Each row of the table is one of 14 crystals with the Heusler structure. The columns give lattice parameter a and bulk modulus, calculated with PBEsol and the unnamed program.

```
crystal   a (Å)  bulk modulus (GPa)
NbWMo2   6.3318              267.81
TaAlFe2  5.8456              238.98
ScTaRu2  6.2875              223.45
Ti2PtMo  6.2130              212.38
Ta2CdMo  6.5210              199.85
ZnNi2Si  5.6190              198.95
Ti2TaW   6.3662              180.27
LiTa2Mo  6.3353              173.12
MnNi2Sn  5.9607              162.58
AgPd2Sn  6.3917              155.74
Hf2AlCu  6.5221              129.99
YInCu2   6.5383               98.00
ErYCu2   6.8236               72.37
Ac2ZnSn  7.8983               49.14
```

- There is a general trend between the lattice parameter a and the bulk modulus. It is not strict, but a larger lattice parameter a mostly means a lower bulk modulus.
- NbWMo2 and ZnNi2Si run against this tendency. Although NbWMo2 has the larger lattice parameter a (6.3318 Å, compared with 5.6190 Å for ZnNi2Si), its bulk modulus of 267.81 GPa is higher than the 198.95 GPa of ZnNi2Si.
- Look at the column for the lattice parameter a. Its largest entry, 7.8983 Å, is that of Ac2ZnSn. Its smallest entry, 5.6190 Å, is that of ZnNi2Si.
- Take NbWMo2 (lattice parameter a 6.3318 Å) and Ti2TaW (lattice parameter a 6.3662 Å). These values are close. The bulk moduli, 267.81 GPa and 180.27 GPa, are not.